The table below lists the net spin moment per atom and mean nearest-neighbour distance of 11 sheets that contain tellurium, which I calculated with PBE in VASP 6.6.1.

```json
[
  {"crystal": "MnBiSbTe4", "net moment per atom (μB)": 0.71, "mean nearest-neighbour distance (Å)": 2.98},
  {"crystal": "MnBi2Te2S2", "net moment per atom (μB)": 0.71, "mean nearest-neighbour distance (Å)": 2.83},
  {"crystal": "MnBi2Te4", "net moment per atom (μB)": 0.71, "mean nearest-neighbour distance (Å)": 3.00},
  {"crystal": "MnAlBiTe4", "net moment per atom (μB)": 0.71, "mean nearest-neighbour distance (Å)": 2.89},
  {"crystal": "MnInBiTe4", "net moment per atom (μB)": 0.71, "mean nearest-neighbour distance (Å)": 2.94},
  {"crystal": "MnGaBiTe4", "net moment per atom (μB)": 0.64, "mean nearest-neighbour distance (Å)": 2.87},
  {"crystal": "CrSiTe3", "net moment per atom (μB)": 0.60, "mean nearest-neighbour distance (Å)": 2.54},
  {"crystal": "CoNiTeSe", "net moment per atom (μB)": 0.50, "mean nearest-neighbour distance (Å)": 2.39},
  {"crystal": "NiBi2Te2S2", "net moment per atom (μB)": 0.28, "mean nearest-neighbour distance (Å)": 2.77},
  {"crystal": "Zr2HfMoTe8", "net moment per atom (μB)": 0.09, "mean nearest-neighbour distance (Å)": 2.84},
  {"crystal": "TiCdNiTe4", "net moment per atom (μB)": 0.03, "mean nearest-neighbour distance (Å)": 2.76}
]
```

For MnBi2Te2S2 I get a mean nearest-neighbour distance of 2.83 Å and for Zr2HfMoTe8 one of 2.84 Å, so nearly the same. Their net spin moments per atom, 0.71 μB and 0.09 μB, are clearly apart. Sorting by mean nearest-neighbour distance roughly sorts by net spin moment per atom too, since larger mean nearest-neighbour distances tend to come with larger net spin moments per atom. Zr2HfMoTe8 and CrSiTe3 go against this. Zr2HfMoTe8 has the larger mean nearest-neighbour distance of the two, 2.84 Å compared with 2.54 Å, but its net spin moment per atom, 0.09 μB, is smaller than the 0.60 μB of CrSiTe3. MnGaBiTe4 and MnBi2Te2S2 also go against the trend: MnGaBiTe4 has the larger mean nearest-neighbour distance (2.87 Å against 2.83 Å), yet its net spin moment per atom is smaller, 0.64 μB against 0.71 μB for MnBi2Te2S2. I split the table: the 6 crystals that contain manganese average 0.70 μB in net spin moment per atom, the remaining ones 0.30 μB.